The effective electron mass, band gap and volume per atom of crystals that contain sulfur

For this comparison I took 8 crystals that contain sulfur and calculated their effective electron mass, band gap and volume per atom with RPBE+D3, using VASP.

| crystal | electron mass (mₑ) | band gap (eV) | volume per atom (Å³) |
|---|---|---|---|
| Bi2TeSeS (Pm) | 0.172 | 0.6 | 30.500 |
| Bi2SeS2 (P2/m) | 0.184 | 0.6 | 27.731 |
| Al4SeS3 (P-3m1) | 0.559 | 1.4 | 22.805 |
| In2SeS (Pmn2_1) | 0.273 | 1.0 | 26.226 |
| AlGaIn2S6 (P-6m2) | 0.085 | 0.3 | 21.313 |
| Ag3Bi2SbS6 (P-3m1) | 0.240 | 0.3 | 22.185 |
| Al4SeS3 (P-6m2) | 0.551 | 1.4 | 22.806 |
| MgZn2CdS4 (Pm) | 0.201 | 2.1 | 21.740 |

The volumes per atom range from 21.313 Å³ for AlGaIn2S6 up to 30.500 Å³ for Bi2TeSeS. I looked for a link between the volume per atom and the effective electron mass in these crystals and did not find a clear one. Averaging the volume per atom gives 26.014 Å³ for the 5 crystals that contain selenium and 21.746 Å³ for all the others.